Each of the 15 films with (100) faces in the table was calculated with r2SCAN in VASP, and the columns give the resulting minimum direct gap, mean nearest-neighbour distance, surface energy and ionisation energy.

\begin{tabular}{lrrrrrr}
\hline
crystal & crystal structure & film & minimum direct gap (eV) & mean nearest-neighbour distance (Å) & surface energy (J/m²) & ionisation energy (eV) \\
\hline
CaLaAlO4(100) & I4mm & 5.6 Å & 2.46 & 2.01 & 1.57 & 4.0 \\
TaNO(100) & P2\_1/c & 4.9 Å & 1.63 & 1.95 & 1.34 & 6.9 \\
Cd2SeS(100) & Pmn2\_1 & 8.6 Å & 1.94 & 2.53 & 0.39 & 6.1 \\
Au4IN(100) & I-4m2 & 7.2 Å & 1.37 & 2.17 & -0.11 & 4.6 \\
KMgBi(100) & P4/nmm & 7.3 Å & 0.74 & 3.13 & 0.45 & 3.7 \\
TaAlO4(100) & C2/m & 11.6 Å & 4.44 & 1.86 & 1.66 & 7.9 \\
BaTeS2(100) & P-42\_1m & 7.2 Å & 1.82 & 2.61 & 0.29 & 5.7 \\
Al2GaSbAs2(100) & I-4m2 & 4.2 Å & 1.50 & 2.43 & 0.58 & 5.3 \\
K2S3(100) & Cmc2\_1 & 14.3 Å & 1.67 & 2.51 & 0.29 & 4.9 \\
SnPb2Se3(100) & I4/mmm & 8.6 Å & 1.16 & 2.85 & 0.23 & 4.7 \\
HfSnO4(100) & Cmmm & 6.8 Å & 2.39 & 2.00 & 1.04 & 8.0 \\
BPS4(100) & I-4 & 5.3 Å & 2.86 & 1.93 & 0.50 & 6.1 \\
AlIn2Sb3(100) & I-4m2 & 6.9 Å & 0.85 & 2.76 & 0.53 & 4.9 \\
GeO2(100) & rutile & 6.6 Å & 3.08 & 1.84 & 1.22 & 8.9 \\
Al2PN(100) & P-4m2 & 5.3 Å & 1.24 & 2.02 & 1.33 & 4.8 \\
\hline
\end{tabular}

The highest ionisation energy in the table belongs to GeO2(100) (8.9 eV), the lowest to KMgBi(100) (3.7 eV). As a tendency, the ionisation energy grows with the minimum direct gap across these crystals. The tendency does not hold for CaLaAlO4(100) and Al2GaSbAs2(100). With 2.46 eV against 1.50 eV, CaLaAlO4(100) leads in minimum direct gap, while its ionisation energy of 4.0 eV is lower than the 5.3 eV of Al2GaSbAs2(100). Another counterexample is found in Au4IN(100) and AlIn2Sb3(100). With 1.37 eV, Au4IN(100) has a larger minimum direct gap than AlIn2Sb3(100) with 0.85 eV, while its ionisation energy (4.6 eV) is lower than that of AlIn2Sb3(100) (4.9 eV). The 5 crystals that contain oxygen have a mean ionisation energy of 7.1 eV, the others a mean of 5.1 eV.